Table of density of states near the Fermi level and work function for films that contain magnesium

Calculations with LDA in SIESTA 5.4.2 gave the density of states near the Fermi level and work function of 12 films that contain magnesium, which are collected in this table. The crystal structures had been relaxed with PBEsol before these calculations.

```
crystal            crystal structure                     film  DOS within 0.2 eV of the Fermi level (states/eV per atom)  work function (eV)
MgScPtSi(10-10)               P6_3mc                   11.2 Å                                                      0.360               2.809
MgCo2O3(001)                       –  12 Å, Mg at the surface                                                      1.224               3.165
LiMgSn(110)             half-Heusler                    6.7 Å                                                      0.635               3.252
Mg2PtSi(10-10)              P6_3/mmc                   11.1 Å                                                      0.334               3.480
MgPb(001)                       Pmma                   10.7 Å                                                      0.411               3.734
MgBi(11-20)                  WC type                    7.3 Å                                                      0.371               3.942
MgAl2Cu(001)                    Cmcm                    3.6 Å                                                      0.819               3.974
Mg2ZnNiSn2(11-20)                R3m                    6.5 Å                                                      0.475               4.021
MgAl2(0001)                CdI2 type                   14.3 Å                                                      0.405               4.049
MgAl4(010)                       P-1                    4.7 Å                                                      0.425               4.131
MgAg3(111)                         –   7 Å, Mg at the surface                                                      0.485               4.305
MgPdO2(10-10)                   R-3m                    5.3 Å                                                      0.901               5.366
```

The calculated work function was largest for MgPdO2(10-10) (5.366 eV) and smallest for MgScPtSi(10-10) (2.809 eV). No clear relation between the work function and the density of states near the Fermi level was seen in this table. Similar work functions did not mean similar densities of states near the Fermi level. MgBi(11-20) and MgAl2Cu(001) had work functions of 3.942 eV and 3.974 eV but densities of states near the Fermi level of 0.371 states/eV per atom and 0.819 states/eV per atom.